Below are Young's modulus and elastic constant C33 of 11 crystals of three elements, calculated with r2SCAN using the unnamed code. Mean atomic masses come straight from the formulas, not from the calculations.

```
crystal  structure  Young's modulus (GPa)  mean atomic mass (u)  C33 (GPa)
Al2MoO6   P4_2/mnm                  341.8                  27.3        516
AlGaO3         R32                  329.9                  28.9        434
NbSiC2      P6_3mc                  261.9                  36.3        336
ScInO3         R32                  199.2                  41.6        249
CdTiO3         R3c                  175.9                  41.7        179
Na3BiO4      I-42m                   37.7                  42.7         54
ScInN2        P3m1                  127.5                  46.9        130
Ga2InP3     P6_3mc                  116.3                  57.9        179
HfSiS       P4/nmm                  239.3                  79.5        237
NaGaTe2     I4/mcm                   19.8                  87.0         76
ZnHg4S5      I-4m2                   47.4                 102.8         78
```

At the top of the range in Young's modulus stands Al2MoO6 with 341.8 GPa. At the bottom stands NaGaTe2 with 19.8 GPa. Crystals with a higher elastic constant C33 mostly have a higher Young's modulus as well. The trend does not hold for ScInO3 and HfSiS. Although the elastic constant C33 of ScInO3 is higher (249 GPa versus 237 GPa), its Young's modulus is lower (199.2 GPa versus 239.3 GPa).